# A computational survey of electron affinity, band gap and ionisation energy in films that contain sulfur

The table gives the electron affinity, band gap and ionisation energy of 6 films that contain sulfur, all of which I computed at the revPBE level using SIESTA 5.4.2. The geometries come from an earlier relaxation with PBE, not from the method used for the properties.

| crystal | crystal structure | film | electron affinity (eV) | band gap (eV) | ionisation energy (eV) |
|---|---|---|---|---|---|
| Pb4SeS3(10-10) | R-3m | 3.7 Å | 3.3 | 1.043 | 4.311 |
| Mn2HgS3(100) | Imm2 | 8.1 Å | 4.1 | 0.350 | 4.442 |
| Pb2SeS(110) | P4/mmm | 9.2 Å | 3.5 | 0.848 | 4.319 |
| Zn2CdSeS2(100) | Imm2 | 6.0 Å | 3.4 | 2.248 | 5.599 |
| KMnS2(001) | C2/c | 4.9 Å | 2.6 | 0.977 | 3.608 |
| LaSO(110) | Cmce | 5.4 Å | 1.5 | 2.252 | 3.736 |

LaSO(110) shows the largest band gap in the table, 2.252 eV, while Mn2HgS3(100) shows the smallest, 0.350 eV. In general, the band gap is smaller where the electron affinity is larger, although the trend is not strict. An exception: Zn2CdSeS2(100) has a larger electron affinity than KMnS2(001) (3.4 eV against 2.6 eV), yet its band gap of 2.248 eV is larger than the 0.977 eV of KMnS2(001).